Table lists 13 crystals that contain strontium with mean nearest-neighbour distance, elastic constant C12 and elastic constant C13, calculated with PET-MAD-S 1.6+D3(BJ) in UPET 0.3.1.

```
crystal       structure  mean nearest-neighbour distance (Å)  C12 (GPa)  C13 (GPa)
Sr2CaF6           P-3m1                                2.411         54         56
Na4SrSe2F2       P4/mmm                                2.494         20          2
BaSr3F8            R-3m                                2.501         49         50
SrSiAs2           I-42d                                2.534         50         34
SrCa2AsN         P4/mmm                                2.595         28         18
Na4SrTe2F2       P4/mmm                                2.600         20          1
BaSrCa2N2Cl2        R3m                                2.640         31         30
SrCa2SbN         P4/mmm                                2.654         32         21
SrLi2HfGe2        P-62m                                2.736         27         34
K4SrSe2F2        P4/mmm                                2.743         19          0
SrCaI2F2           R-3m                                2.785         18         10
SrPbI2F2           R-3m                                2.850         18          9
Rb4SrSe2F2       P4/mmm                                2.862         19          5
```

Where the elastic constant C13 is higher, the elastic constant C12 is mostly higher too. Exception: SrCaI2F2 has the higher elastic constant C13 (10 GPa vs 1 GPa for Na4SrTe2F2), but its elastic constant C12 is lower (18 GPa vs 20 GPa). Another exception: the elastic constant C13 of SrLi2HfGe2 is higher than that of SrCa2SbN (34 GPa vs. 21 GPa), yet the elastic constant C12 of SrLi2HfGe2 is lower (27 GPa vs. 32 GPa). Averaged over the 3 crystals that contain selenium, the elastic constant C13 is 2 GPa. Over the rest it is 26 GPa. The highest elastic constant C13 belongs to Sr2CaF6 (56 GPa) and the lowest to K4SrSe2F2 (0 GPa). Replacing one element down its group does not move the elastic constant C13 consistently: Na4SrSe2F2 2 GPa, K4SrSe2F2 0 GPa, Rb4SrSe2F2 5 GPa.